For 12 crystals of space group R-3m I calculated the volume per atom, density, density of states near the Fermi level and formation energy with rev-vdW-DF2, using CP2K, and collected the results below.

| crystal | volume per atom (Å³) | density (g/cm³) | DOS within 0.2 eV of the Fermi level (states/eV per atom) | formation energy (eV/atom) |
|---|---|---|---|---|
| CaHfAs2 | 22.801 | 6.7 | 0.1 | -1.20 |
| GeSb2Se4 | 25.168 | 6.0 | 0.3 | -0.06 |
| LaZrN2 | 14.663 | 7.3 | 0.3 | -1.78 |
| ZrHf4N5 | 11.543 | 12.6 | 0.3 | -2.08 |
| Hf4NbN5 | 11.368 | 12.8 | 0.3 | -1.91 |
| Al2Cu5Rh | 12.777 | 7.7 | 0.3 | -0.21 |
| Zr4NbN5 | 11.877 | 7.4 | 0.3 | -1.84 |
| TaS2 | 19.194 | 7.1 | 0.5 | -1.28 |
| GaPbTe | 33.483 | 6.7 | 0.5 | -0.05 |
| Mo2N | 12.108 | 9.4 | 0.6 | -0.39 |
| BaSr4 | 56.067 | 2.9 | 1.2 | 0.00 |
| TiTa | 17.794 | 10.7 | 1.5 | 0.15 |

On the whole, formation energy goes up with volume per atom: where the volume per atom is larger, the formation energy tends to be higher too. Compare GeSb2Se4 and TiTa: GeSb2Se4 has a volume per atom of 25.168 Å³ and TiTa one of 17.794 Å³, so GeSb2Se4 has the larger volume per atom. Its formation energy is lower, though: -0.06 eV/atom for GeSb2Se4, 0.15 eV/atom for TiTa.